Maximum zone-centre phonon frequency without LO shift and bulk modulus across crystals that contain molybdenum

For 11 crystals that contain molybdenum, maximum zone-centre phonon frequency without LO shift and bulk modulus were calculated with GFN1-xTB using tblite. The results are tabulated below.

| crystal | structure | max. phonon at Γ, no LO shift (cm⁻¹) | bulk modulus (GPa) |
|---|---|---|---|
| NbWMo2Se8 | Pmm2 | 297 | 49.66 |
| W2Mo2TeSe7 | P3m1 | 305 | 53.53 |
| Ti2MoSnS8 | C2/m | 354 | 32.45 |
| WMoSe3S | Cm | 381 | 52.22 |
| WMo4S10 | Cm | 418 | 54.40 |
| TaW2MoS8 | Pmm2 | 432 | 60.63 |
| Ti4MoN3 | P6_3/mmc | 432 | 189.39 |
| WMoSe2S2 | P-6m2 | 436 | 53.84 |
| NbW2MoS8 | P-6m2 | 441 | 58.47 |
| NbW2MoS8 | P3m1 | 444 | 58.31 |
| Ti5MoC6 | C2/m | 601 | 252.93 |

The bulk modulus and the maximum zone-centre phonon frequency without LO shift largely follow each other: a higher bulk modulus usually comes with a higher maximum zone-centre phonon frequency without LO shift. The trend does not hold for Ti4MoN3 and NbW2MoS8 (P3m1). With 189.39 GPa against 58.31 GPa, the bulk modulus of Ti4MoN3 is higher, while its maximum zone-centre phonon frequency without LO shift, 432 cm⁻¹ against 444 cm⁻¹, is lower.